For 7 crystals that contain strontium, the table gives the net spin moments per atom, as calculated with WC in FLEUR. The crystal structures were relaxed beforehand with r2SCAN. No calculation is needed for the mean atomic mass, which follows from the formula.

```
crystal           structure  net moment per atom (μB)  mean atomic mass (u)
SrMnO3             P6_3/mmc                      0.60                    38
Sr2TiRuO6             Fm-3m                      0.20                    42
SrCaRu2O6             I-42m                      0.34                    43
BaSrMn2O6             P-6m2                      0.60                    43
Sr2ZrRuO6            P4/mmm                      0.19                    46
SrRuO3     cubic perovskite                      0.33                    47
Sr2TaFeO6            P4/mmm                      0.38                    51
```

The 4 crystals that contain ruthenium have a mean net spin moment per atom of 0.27 μB, the others one of 0.53 μB. There is no clear relation between the mean atomic mass and the net spin moment per atom of these crystals. It remains open from these calculations whether all of these crystals can be made. Some of them are known only on paper.